# Table of band gap and maximum zone-centre phonon frequency without LO shift for crystals that contain oxygen

Using the unnamed code with rVV10, we calculated the band gap and maximum zone-centre phonon frequency without LO shift of 15 crystals that contain oxygen. The table summarises these values. The mean atomic mass is not a calculated result. It follows directly from the chemical formula.

| crystal | band gap (eV) | mean atomic mass (u) | max. phonon at Γ, no LO shift (cm⁻¹) |
|---|---|---|---|
| BiBrO (Pnma) | 2.560 | 101.6 | 451 |
| AgCNO (Cmcm) | 1.880 | 37.5 | 2092 |
| V2O5 (P2_1/m) | 1.445 | 26.0 | 1045 |
| WMoO6 (Pmn2_1) | 1.312 | 47.0 | 1011 |
| SrSnO2 (Cmc2_1) | 0.984 | 59.6 | 520 |
| WO2 (R3m) | 0.953 | 71.9 | 694 |
| HC5SIO (P2_1/c) | 0.844 | 26.2 | 3116 |
| Ga2Ge2O5 (P-3m1) | 0.678 | 40.5 | 472 |
| MoO2 (R3m) | 0.528 | 42.6 | 690 |
| TiO2 (R3m) | 0.521 | 26.6 | 720 |
| PbAs2Te2O2 (R-3m) | 0.498 | 92.0 | 326 |
| H9C14NO (P2_1/c) | 0.438 | 8.3 | 3421 |
| AuO2 (rutile) | 0.000 | 76.3 | 586 |
| HgPb3O4 (P4/mmm) | 0.000 | 110.8 | 363 |
| MgZn2Hg3O6 (P3m1) | 0.000 | 71.1 | 589 |

Crystals with a higher mean atomic mass mostly have a lower maximum zone-centre phonon frequency without LO shift, although this is a tendency rather than a strict rule. An exception appears with WO2 and Ga2Ge2O5. The maximum zone-centre phonon frequency without LO shift of WO2 is higher (694 cm⁻¹, against 472 cm⁻¹ for Ga2Ge2O5), even though WO2 has the higher mean atomic mass (71.9 u, against 40.5 u).

Averaged over the 3 crystals that contain carbon, the maximum zone-centre phonon frequency without LO shift is 2876 cm⁻¹, compared with 622 cm⁻¹ for the remaining crystals. The mean atomic mass of HC5SIO (26.2 u) is close to that of TiO2 (26.6 u). Their maximum zone-centre phonon frequency without LO shift, however, is quite different, 3116 cm⁻¹ for HC5SIO and 720 cm⁻¹ for TiO2.